For this numerical experiment the refractive index, Young's modulus and lattice thermal conductivity at 300 K of 7 crystals of space group R-3m were calculated with PBEsol, using VASP, and the results are collected in the following table.

| crystal | long-wavelength refractive index | Young's modulus (GPa) | lattice thermal conductivity at 300 K (W/(m K)) |
|---|---|---|---|
| Ba2AuClO2 | 1.946 | 38.13 | 2.5 |
| CaHgO2 | 2.068 | 48.83 | 15.5 |
| Ba2CuClO2 | 1.947 | 41.59 | 3.2 |
| MgSnN2 | 2.581 | 299.16 | 16.7 |
| CsLaTe2 | 2.519 | 36.54 | 1.7 |
| Mg3Zn2O5 | 1.960 | 234.74 | 9.5 |
| Mg3ZnO4 | 1.891 | 257.68 | 11.2 |

At the upper end of the Young's modulus values stands MgSnN2 with 299.16 GPa, and at the lower end stands CsLaTe2 with 36.54 GPa. As a rule, though not without exceptions, the crystals with a higher lattice thermal conductivity at 300 K are also those with a higher Young's modulus.

Not all crystals follow the trend, as CaHgO2 and Mg3Zn2O5 show. The lattice thermal conductivity at 300 K is higher for CaHgO2 (15.5 W/(m K) versus 9.5 W/(m K)), but the Young's modulus of CaHgO2, 48.83 GPa, is lower than that of Mg3Zn2O5, 234.74 GPa. For the 3 crystals that contain magnesium, the mean Young's modulus is 263.86 GPa, and for all other crystals in the table it is 41.27 GPa.